Films that contain oxygen: calculated electron affinity, surface energy, minimum direct gap and ionisation energy

The following table gives calculated values for the electron affinity, surface energy, minimum direct gap and ionisation energy of 10 films that contain oxygen. The calculations were carried out in Quantum ESPRESSO with PBE.

| crystal | crystal structure | film | electron affinity (eV) | surface energy (J/m²) | minimum direct gap (eV) | ionisation energy (eV) |
|---|---|---|---|---|---|---|
| NaAgO(110) | half-Heusler | 6.0 Å | 3.505 | 0.3 | 0.463 | 3.97 |
| LiCuO(110) | I4/mmm | 6.0 Å | 2.281 | 0.3 | 1.712 | 3.98 |
| NbBiO4(010) | P2/c | 17.2 Å | 4.471 | 0.4 | 2.431 | 6.90 |
| Li2O(111) | antifluorite | 8.0 Å | 1.006 | 0.5 | 2.927 | 3.93 |
| LaTaO4(010) | Cmc2_1 | 22.5 Å | 2.758 | 0.7 | 3.513 | 6.11 |
| In2Ge2O7(110) | C2/m | 5.3 Å | 5.850 | 0.8 | 1.683 | 7.41 |
| AlGaWO6(100) | P-42_1m | 4.6 Å | 5.158 | 0.9 | 2.505 | 7.66 |
| LuTiClO3(100) | C2/m | 9.5 Å | 3.564 | 0.9 | 2.593 | 6.16 |
| MgTa2O6(100) | P4_2/mnm | 9.5 Å | 4.763 | 1.0 | 3.303 | 8.07 |
| HfO2(010) | Pca2_1 | 15.1 Å | 3.417 | 1.8 | 3.679 | 7.04 |

The table suggests a connection between electron affinity and ionisation energy. Crystals with a larger electron affinity usually show a higher ionisation energy as well. The trend does not hold for NaAgO(110) and LaTaO4(010). Although the electron affinity of NaAgO(110) is larger (3.505 eV compared with 2.758 eV), its ionisation energy of 3.97 eV is lower than the 6.11 eV of LaTaO4(010).

Of the crystals in the table, In2Ge2O7(110) has the largest electron affinity, 5.850 eV, and Li2O(111) has the smallest, 1.006 eV. Although NaAgO(110) and LuTiClO3(100) have almost equal electron affinity, 3.505 eV and 3.564 eV, their values of ionisation energy are clearly different, 3.97 eV and 6.16 eV.